# Crystals that contain barium: calculated band gaps

Using PBE in VASP, we computed the band gaps of 8 crystals that contain barium. The table summarizes what came out. Structural relaxation was done separately, with r2SCAN, ahead of the calculations reported here. Unlike the other columns, the mean atomic mass needs no calculation, since the formula alone determines it.

| crystal | mean atomic mass (u) | band gap (eV) |
|---|---|---|
| BaTiO3 (cubic perovskite) | 47 | 1.77 |
| BaNa2S2 (P-3m1) | 49 | 3.03 |
| Ba2CaMoO6 (Fm-3m) | 51 | 2.15 |
| Ba2WTeO8 (I-4) | 60 | 3.23 |
| BaClF (P4/nmm) | 64 | 5.44 |
| BaWO4 (I4_1/a) | 64 | 4.66 |
| Ba3In2O6 (I4/mmm) | 67 | 0.99 |
| Ba10Al10InPb (Pmm2) | 89 | 0.00 |

Of the crystals listed, BaClF has the largest band gap (5.44 eV) and Ba10Al10InPb has the smallest band gap (0.00 eV). No clear trend links mean atomic mass to band gap in this set of crystals.